### Calculated band gaps of crystals of space group P4/mmm

For 8 crystals of space group P4/mmm, the band gaps listed here were obtained from calculations with HSE06, carried out in the unnamed plane-wave code. Before these calculations, the structures were relaxed with a different method, PBE. The column of mean atomic mass is derived from the chemical formulae rather than from the calculations.

| crystal | mean atomic mass (u) | band gap (eV) |
|---|---|---|
| BaCaHf2O6 | 63.0 | 5.20 |
| Sc2SnPbO6 | 51.2 | 0.00 |
| K2OsMoO6 | 46.0 | 0.00 |
| BaCaZr2O6 | 45.6 | 4.73 |
| Sr2TiRuO6 | 42.0 | 0.00 |
| Sr2NbAlO6 | 39.1 | 1.76 |
| BaCaTi2O6 | 36.9 | 3.24 |
| Mg6Zn2BN | 30.1 | 0.00 |

A steady rise in the band gap is seen as one element moves down its group: BaCaTi2O6 3.24 eV, BaCaZr2O6 4.73 eV, BaCaHf2O6 5.20 eV. The band gap and the mean atomic mass do not appear to be related in any systematic way here. Averaged over the 3 crystals that contain calcium, the band gap amounts to 4.39 eV. For the others, the average is 0.35 eV.